Crystals of space group Fm-3m that contain fluorine compared by Young's modulus, effective electron mass and elastic constant C44

The table below lists the Young's modulus, effective electron mass and elastic constant C44 of 11 crystals of space group Fm-3m that contain fluorine, calculated with PBE in VASP.

```
crystal    Young's modulus (GPa)  electron mass (mₑ)  C44 (GPa)
Ag2SiF6                       19                 0.5          7
Rb2NaYF6                      48                 0.5         17
Rb2SiF6                       21                 0.5          8
K2NaYF6                       47                 0.6         14
Cs2NaInF6                     43                 0.6         19
K2SiF6                        24                 0.6         10
Cs2PbF6                       12                 1.3          4
Na2NiF6                       36                 1.9         15
Cs2NaBiF6                     40                 2.7         16
K2NiF6                        26                 2.8         10
Cs2NiF6                       18                 5.1          7
```

In this table, the Young's modulus and the effective electron mass show no clear relation to each other. Averaging over the 3 crystals that contain nickel, we obtain an effective electron mass of 3.3 mₑ, whereas the rest of the table gives 0.9 mₑ. Calculations of this type leave open whether all the crystals listed can be made, and some of them have so far existed only on paper.